The table below lists the gap between filled and empty levels and maximum atomic spin moment of 11 point defects in crystals that contain oxygen, all calculated with r2SCAN+D4 in the unnamed plane-wave code. All structures had first been relaxed with r2SCAN, and these relaxed structures were then used for the calculations.

| crystal | crystal structure | defect | gap between filled and empty levels (eV) | max. spin moment of an atom (μB) |
|---|---|---|---|---|
| CaO2 | C2/c | Na-doped, cell of 54 atoms | 0.04 | 0.10 |
| NaCNO | R3m | N vacancy, cell of 51 atoms | 0.00 | 0.18 |
| LiNO3 | R-3c | N interstitial, cell of 31 atoms | 1.17 | 0.19 |
| MgZnO2 | C2/m | Zn vacancy (site 1 of 2), cell of 23 atoms | 0.00 | 0.23 |
| Mg2Zn5O7 | R3m | Zn vacancy (site 3 of 5), cell of 41 atoms | 0.00 | 0.36 |
| Li2PNO2 | Cmc2_1 | 25% C | 1.82 | 0.37 |
| CsIO3 | R3m | P-doped, cell of 45 atoms | 0.93 | 0.41 |
| Zn2CdO3 | Cmc2_1 | Cd vacancy, cell of 23 atoms | 0.00 | 0.48 |
| BaCu3O4 | Cmmm | Ag-doped, cell of 32 atoms | 0.18 | 0.58 |
| AlGa3O6 | R3 | Ga vacancy (site 3 of 3), cell of 39 atoms | 0.30 | 0.59 |
| Mg2ZnO3 | P-3m1 | Cu-doped, cell of 48 atoms | 0.00 | 0.62 |

The 3 crystals that contain nitrogen have a mean gap between filled and empty levels of 1.00 eV, whereas the others have a mean of 0.18 eV. In this table there is no clear relationship between the gap between filled and empty levels and the maximum atomic spin moment.